# Computed mean nearest-neighbour distances for crystals of space group R3m

Using UPET 0.3.1 at the PET-MAD-S 1.6+D3(BJ) level, we calculated the mean nearest-neighbour distances of 10 crystals of space group R3m. The table summarizes the results. The column of mean atomic mass is derived from the formula alone.

```
crystal     mean nearest-neighbour distance (Å)  mean atomic mass (u)
Al2AsP                                   2.3845                 39.96
BaTiO3                                   2.0525                 46.64
Ga2AsP                                   2.3736                 61.34
KLaBr3Cl                                 3.0262                 75.53
In2AsP                                   2.5656                 83.88
ZnTe                                     2.6269                 96.49
GaInSb2                                  2.6882                107.02
AlIn4Sb5                                 2.7643                109.51
InBiSe3                                  2.7857                112.14
BiSb3Te5Se                               3.0012                129.12
```

With 3.0262 Å, KLaBr3Cl shows the largest mean nearest-neighbour distance. BaTiO3 shows the smallest, with 2.0525 Å. Crystals with a larger mean nearest-neighbour distance tend to have a higher mean atomic mass as well. The trend does not hold for KLaBr3Cl and GaInSb2. Although the mean nearest-neighbour distance of KLaBr3Cl is larger (3.0262 Å versus 2.6882 Å), its mean atomic mass, 75.53 u, is lower than that of GaInSb2, 107.02 u. The mean nearest-neighbour distance of KLaBr3Cl, 3.0262 Å, is close to that of BiSb3Te5Se, 3.0012 Å. Their mean atomic masses, 75.53 u and 129.12 u, are not.